# Calculated values of work function and maximum atomic spin moment for films with (111) faces

Here I collect 7 films with (111) faces and give their work function and maximum atomic spin moment, each calculated with PBEsol using GPAW.

| crystal | crystal structure | film | work function (eV) | max. spin moment of an atom (μB) |
|---|---|---|---|---|
| Fe3Pt(111) | Cu3Au type | 4.2 Å | 4.922 | 2.75 |
| CrAu3(111) | Cu3Au type | 4.7 Å | 5.071 | 3.50 |
| MnNi3(111) | Cu3Au type | 8.1 Å | 4.975 | 3.40 |
| Co(111) | fcc | 22.0 Å | 5.221 | 1.75 |
| Fe3Pd(111) | Cu3Au type | 6.4 Å | 4.898 | 2.76 |
| Fe3Ni(111) | Cu3Au type | 4.1 Å | 4.997 | 2.66 |
| Fe(111) | bcc | 12.1 Å | 4.082 | 2.70 |

As far as this table goes, the maximum atomic spin moment does not follow the work function in any recognisable way. The work function of MnNi3(111) (4.975 eV) is close to that of Fe3Ni(111) (4.997 eV). Their maximum atomic spin moments, however, differ clearly, at 3.40 μB and 2.66 μB.